# Volume per atom and formation energy for a set of crystals of space group Amm2

Listed below are the volume per atom and formation energy of 14 crystals of space group Amm2, as calculated with r2SCAN in the unnamed plane-wave code. Of the listed quantities, only the mean atomic mass is not a calculated result, since the formula fixes it.

| crystal | volume per atom (Å³) | mean atomic mass (u) | formation energy (eV/atom) |
|---|---|---|---|
| CaTiO3 | 11.60 | 27 | -3.3919 |
| Ti5TaO10 | 11.71 | 36 | -3.0747 |
| CaTi2PbTeO5 | 17.20 | 55 | -2.5185 |
| GaAl3N4 | 11.09 | 26 | -1.3451 |
| La2Pd4As3P | 19.12 | 96 | -1.0248 |
| Zn2Cd2SeS3 | 23.12 | 66 | -0.8609 |
| Y3Mg3AgAu2 | 22.66 | 93 | -0.3540 |
| MgZr2In2CdNi4 | 16.86 | 78 | -0.2637 |
| Ga3InSb3As | 28.93 | 96 | -0.2156 |
| ScZrAgHg5 | 20.81 | 156 | -0.1900 |
| Ti3WGe8 | 16.23 | 76 | -0.0698 |
| In3Ag5 | 19.24 | 110 | -0.0351 |
| In4Ag3 | 21.75 | 112 | 0.0011 |
| W2SiGe3 | 14.64 | 102 | 0.0387 |

Crystals with a higher mean atomic mass mostly have a higher formation energy as well, though the rule does not hold for every pair. For La2Pd4As3P and Ti3WGe8 the tendency is reversed: mean atomic mass 96 u against 76 u, formation energy -1.0248 eV/atom against -0.0698 eV/atom, so La2Pd4As3P has the higher mean atomic mass but the lower formation energy. Calculations of this kind do not show whether all of these crystals can be made. Some of them exist only on paper.